### Point defects in crystals that contain selenium: density of states near the Fermi level, outward shift of the neighbours and maximum shift of a host atom

For 7 point defects in crystals that contain selenium, the table gives the density of states near the Fermi level, outward shift of the neighbours and maximum shift of a host atom as calculated with r2SCAN in VASP.

```
crystal,crystal structure,defect,DOS within 0.4 eV of the Fermi level (states/eV per atom),mean outward shift of neighbours (Å),max. shift of a host atom (Å)
Nb2PdSe3S3,–,"Nb vacancy (next to 4 S and 3 Se), sheet, cell of 26 atoms",0.188,0.038,1.54
ZrHfSe4,R-3m,"Zr vacancy, cell of 23 atoms",0.150,0.067,1.53
TlNi2Se2,I4/mmm,"Se-on-Tl antisite, cell of 25 atoms",0.880,-0.020,0.42
In2TeSe,R-3m,"Se-on-In antisite, cell of 28 atoms",0.398,0.108,0.21
PdSe2,Pa-3,"Se vacancy, cell of 23 atoms",0.579,0.019,0.14
NiSe,NiAs type,"Ni-on-Se antisite, cell of 32 atoms",0.755,0.005,0.11
PdSe,NiAs type,"Se-on-Pd antisite, cell of 36 atoms",0.531,0.061,0.09
```

The outward shift of the neighbours ranges from -0.020 Å for the Se-on-Tl antisite in TlNi2Se2 to 0.108 Å for the Se-on-In antisite in In2TeSe. In most cases, a crystal with a larger outward shift of the neighbours has a lower density of states near the Fermi level. Against this tendency, the Se-on-In antisite in In2TeSe has a larger outward shift of the neighbours than the Nb vacancy in Nb2PdSe3S3 (0.108 Å against 0.038 Å) and still a higher density of states near the Fermi level (0.398 states/eV per atom against 0.188 states/eV per atom).